A table of elastic constant C12, formation energy and shear modulus for crystals of space group P-43m

The table lists elastic constant C12, formation energy and shear modulus for 14 crystals of space group P-43m. All values were obtained from LDA calculations in CP2K.

| crystal | C12 (GPa) | formation energy (eV/atom) | shear modulus (GPa) |
|---|---|---|---|
| TiAl3N4 | 160.4 | −1.596 | 96.15 |
| In3BN4 | 144.1 | −0.256 | 83.67 |
| Si5C3 | 108.8 | 0.177 | 127.63 |
| GaB3P4 | 79.4 | −0.250 | 117.83 |
| Ga4P3N | 76.6 | −0.366 | 60.82 |
| Al4As3P | 57.7 | −0.530 | 44.37 |
| GaIn3As4 | 48.8 | −0.225 | 30.12 |
| SiGe7 | 47.6 | 0.005 | 57.19 |
| Ga4SbAs3 | 47.5 | −0.259 | 40.20 |
| Zn4Te3Se | 46.8 | −0.472 | 27.39 |
| In4SbAs3 | 44.2 | −0.168 | 25.87 |
| Al3GaSb4 | 41.1 | −0.183 | 32.82 |
| In4Sb3P | 40.1 | −0.108 | 24.11 |
| Ge3Sn5 | 36.2 | 0.048 | 33.40 |

Among all entries, TiAl3N4 has the highest elastic constant C12 at 160.4 GPa, while Ge3Sn5 has the lowest at 36.2 GPa. Crystals with a higher shear modulus tend to have a higher elastic constant C12 as well. This does not hold for Ge3Sn5 and Zn4Te3Se: Ge3Sn5 has the higher shear modulus (33.40 GPa against 27.39 GPa), but its elastic constant C12 is lower (36.2 GPa against 46.8 GPa). A mean elastic constant C12 of 127.0 GPa is found for the 3 crystals that contain nitrogen. The remaining crystals average 54.4 GPa.